**Computed values for crystals of space group Immm: Fermi velocity and net spin moment per atom**

The following data cover 10 crystals of space group Immm. Their Fermi velocity and net spin moment per atom were calculated with PBEsol, using Quantum ESPRESSO.

```
crystal  mean Fermi velocity (×10⁵ m/s)  net moment per atom (μB)
Ni2Au                              2.20                      0.34
Mn2FeCo                            2.25                      1.65
AlCo2Ir                            2.43                      0.88
Ni2Pd                              2.50                      0.59
Ni2Pt                              2.78                      0.60
MnFe2Co                            2.79                      2.01
Co2Pd                              2.94                      1.29
Co2Rh                              3.01                      1.43
Fe3Pd                              3.39                      2.13
Fe2Pd                              3.46                      1.99
```

- The net spin moment per atom ranges from 0.34 μB for Ni2Au to 2.13 μB for Fe3Pd.
- Crystals with a larger net spin moment per atom tend to have a higher Fermi velocity as well.
- Mn2FeCo is an exception: its net spin moment per atom is larger than that of Ni2Pt (1.65 μB against 0.60 μB), yet its Fermi velocity is lower (2.25 ×10⁵ m/s against 2.78 ×10⁵ m/s).
- The 3 crystals that contain nickel have a mean net spin moment per atom of 0.51 μB, against 1.63 μB for the rest.